### Crystals that contain vanadium: calculated volume per atom, formation energy and density

This table collects PBEsol results for the volume per atom, formation energy and density of 8 crystals that contain vanadium. I performed the calculations with SIESTA. Unlike the other columns, the mean atomic mass requires no calculation and is derived from the formula alone.

```
crystal           mean atomic mass (u)  volume per atom (Å³)  formation energy (eV/atom)  density (g/cm³)
HfTiV2Si8 (Cm)                      46                13.924                       -0.51            5.495
NbV3W2C3 (R3)                       72                11.782                       -0.44           10.170
TaVO5 (P2/m)                        45                12.027                       -2.62            6.152
NbV3O8 (C2/m)                       31                10.218                       -2.68            5.061
V2Pd (P4/nmm)                       69                13.556                       -0.20            8.505
TiVC2 (Fd-3m)                       31                 9.329                       -0.78            5.466
Nb4VC2N3 (P-6m2)                    49                10.539                       -1.03            7.698
NbVW2 (Cm)                         128                15.529                       -0.04           13.675
```

As a rule, though not without exceptions, the crystals with a higher mean atomic mass are also those whose volume per atom is larger. Compare NbV3W2C3 and HfTiV2Si8. The mean atomic mass of NbV3W2C3 is higher (72 u against 46 u), but its volume per atom is smaller (11.782 Å³ against 13.924 Å³), contrary to the tendency. Nb4VC2N3 is a further exception: its mean atomic mass is higher than that of TaVO5 (49 u against 45 u), yet its volume per atom is smaller than that of TaVO5 (10.539 Å³ against 12.027 Å³). At the upper end of the volume per atom values lies NbVW2 with 15.529 Å³. At the lower end lies TiVC2 with 9.329 Å³. Among the crystals, 3 contain carbon. Their mean volume per atom is 10.550 Å³, compared with 13.051 Å³ for the others.